Using VASP 6.6.1 at the LDA level, we have calculated the formation energy and mean nearest-neighbour distance of 9 crystals of space group P6_3/mmc. The results are collected in the table below. The mean atomic mass is not a calculated quantity but follows directly from the chemical formula.

```
crystal,formation energy (eV/atom),mean atomic mass (u),mean nearest-neighbour distance (Å)
SnC,1.42,65.36,2.0554
GeC,0.98,42.32,1.8601
SiC,0.36,20.05,1.7745
Cr2AlC,-0.24,35.75,2.1015
HfMn2,-0.31,96.12,2.5063
Nb2Al3Pt,-0.70,76.97,2.5949
MgTe,-0.78,75.95,2.7809
TaSe2,-0.83,112.96,2.5732
LuAuO2,-2.48,100.98,2.0508
```

The formation energy is highest for SnC, at 1.42 eV/atom, and lowest for LuAuO2, at −2.48 eV/atom. In broad terms, the mean atomic mass tends to be lower where the formation energy is higher. SnC and SiC run counter to this tendency. The formation energy of SnC (1.42 eV/atom) exceeds that of SiC (0.36 eV/atom), whereas the mean atomic mass of SnC (65.36 u) is higher than that of SiC (20.05 u). The tendency is broken too by HfMn2 relative to MgTe: despite the higher formation energy of HfMn2 (−0.31 eV/atom, against −0.78 eV/atom for MgTe), the mean atomic mass of HfMn2 (96.12 u) is higher than that of MgTe (75.95 u). The mean formation energy is 0.63 eV/atom for the 4 crystals that contain carbon and −1.02 eV/atom for all others. The series SiC 0.36 eV/atom, GeC 0.98 eV/atom, SnC 1.42 eV/atom differs only in one element, taken from successive rows of the same group, and shows a steady increase in the formation energy.